Using VASP 6.6.1, the surface energy and work function of 12 films with (001) faces that contain germanium were calculated with r2SCAN. The results are tabulated below.

| crystal | crystal structure | film | surface energy (J/m²) | work function (eV) |
|---|---|---|---|---|
| ThGe2(001) | Cmcm | 9.9 Å | 1.05 | 3.6 |
| TiTa2Si3Ge3(001) | C2 | 13.3 Å | 2.27 | 4.3 |
| HfTa2Ge6(001) | C222 | 20.5 Å | 2.04 | 4.3 |
| HfGe2(001) | Cmcm | 5.6 Å | 1.41 | 4.3 |
| TiSiGe(001) | P2/c | 8.4 Å | 1.73 | 4.4 |
| YGe3(001) | Cmcm | 3.9 Å | 0.86 | 4.4 |
| PtRuSiGe(001) | P2_1 | 14.8 Å | 1.62 | 4.4 |
| NiRuSiGe(001) | P2_1 | 4.6 Å | 1.76 | 4.5 |
| RhGe(001) | Pnma | 12.9 Å | 1.65 | 4.6 |
| Co2SiGe(001) | P2_1 | 17.9 Å | 2.01 | 4.6 |
| NiPdSiGe(001) | P2_1 | 5.6 Å | 0.91 | 4.7 |
| HfCo4Ge6(001) | I-42m | 8.5 Å | 1.35 | 5.1 |

The surface energy ranges from 0.86 J/m² for YGe3(001) to 2.27 J/m² for TiTa2Si3Ge3(001). The surface energy and the work function do not appear to be related in any clear way here.